**Density of states near the Fermi level and work function calculated for films that contain ruthenium**

The table below gives the density of states near the Fermi level and work function of 7 films that contain ruthenium. All values were obtained from PBE calculations carried out in SIESTA.

| crystal | crystal structure | film | DOS within 0.2 eV of the Fermi level (states/eV per atom) | work function (eV) |
|---|---|---|---|---|
| TiTaNiRu(110) | – | 9 Å, Ni at the surface | 1.077 | 3.5 |
| Ta4NiRu(100) | I422 | 6.3 Å | 1.047 | 3.4 |
| Cu2Ru(001) | I4/mmm | 11.6 Å | 0.951 | 4.4 |
| ScNbRu2(110) | – | 9 Å, Nb at the surface | 0.775 | 4.2 |
| LuRuS2(11-20) | R-3m | 7.7 Å | 0.683 | 3.7 |
| NiRuGe2(110) | P4/mmm | 8.6 Å | 0.666 | 4.5 |
| RuCS(100) | Pmn2_1 | 7.1 Å | 0.428 | 4.5 |

In general, the work function tends to be smaller where the density of states near the Fermi level is higher. The comparison of Cu2Ru(001) with LuRuS2(11-20) runs counter to this trend. Although Cu2Ru(001) has the higher density of states near the Fermi level of the two (0.951 states/eV per atom against 0.683 states/eV per atom), its work function is larger (4.4 eV against 3.7 eV).